## Density, band gap and volume per atom of crystals that contain magnesium

Calculations with r2SCAN, run in the unnamed plane-wave code, provide the density, band gap and volume per atom of the 10 crystals that contain magnesium in the table below. The calculations do not produce the mean atomic mass. It follows from the formula.

| crystal | density (g/cm³) | mean atomic mass (u) | band gap (eV) | volume per atom (Å³) |
|---|---|---|---|---|
| Sr2MgAl3 (P6_3/mmc) | 3.1 | 46.75 | 0.0 | 25.12 |
| MgSi (P4/mmm) | 2.5 | 26.20 | 0.0 | 17.36 |
| Mg2Sn (antifluorite) | 3.6 | 55.77 | 0.2 | 25.76 |
| Mg2Si (antifluorite) | 2.0 | 25.56 | 0.4 | 21.22 |
| MgTe (NiAs type) | 4.8 | 75.95 | 1.6 | 26.39 |
| BaMg3S4 (Pm-3m) | 3.1 | 42.31 | 1.8 | 22.78 |
| BaMg2FeH8 (P-3m1) | 3.4 | 20.82 | 1.9 | 10.26 |
| MgO (Ibam) | 2.9 | 20.15 | 3.8 | 11.45 |
| MgO (Cm) | 3.0 | 20.15 | 4.1 | 11.00 |
| MgH2 (I4_1/amd) | 1.3 | 8.77 | 4.1 | 11.19 |

The band gap and the mean atomic mass tend to move in opposite directions: a larger band gap usually comes with a lower mean atomic mass. Compare MgTe with MgSi: the band gap is 1.6 eV for MgTe and 0.0 eV for MgSi, while the mean atomic mass is 75.95 u and 26.20 u. So the crystal with the larger band gap here has the higher mean atomic mass.